The table lists the density, maximum atomic spin moment and volume per atom of 10 crystals of space group P4/mmm that contain palladium, calculated with PBEsol in VASP 6.6.1. The mean atomic mass requires no calculation of the crystal. It follows from the formula alone.

```
crystal    density (g/cm³)  mean atomic mass (u)  max. spin moment of an atom (μB)  volume per atom (Å³)
Fe9NiPd2              8.96                 64.51                               2.8                  12.0
GaCo6PdN2             9.04                 55.78                               1.4                  10.2
MnCoNi5Pd             9.47                 64.22                               3.5                  11.3
MnNi6Pd               9.56                 64.19                               3.0                  11.1
FeCoNi5Pd             9.62                 64.33                               2.9                  11.1
MnFeCo5Pd             9.66                 63.98                               2.8                  11.0
Fe9Pd2Pt             10.18                 75.88                               2.7                  12.4
Co3Pd                10.19                 70.80                               1.7                  11.5
MnNi6Pd5             10.45                 78.27                               3.3                  12.4
TiFePd6              10.82                 92.78                               3.3                  14.2
```

The density ranges from 8.96 g/cm³ for Fe9NiPd2 to 10.82 g/cm³ for TiFePd6. Crystals with a higher density tend to have a higher mean atomic mass as well, though not without exception.

MnFeCo5Pd and Fe9NiPd2 depart from this pattern. The density is higher for MnFeCo5Pd (9.66 g/cm³) than for Fe9NiPd2 (8.96 g/cm³), yet the mean atomic mass of MnFeCo5Pd, at 63.98 u, is lower than the 64.51 u found for Fe9NiPd2. The volume per atom of Fe9NiPd2 is 12.0 Å³, while that of MnFeCo5Pd is 11.0 Å³. This difference outweighs the heavier atoms of Fe9NiPd2 and makes it the less dense crystal.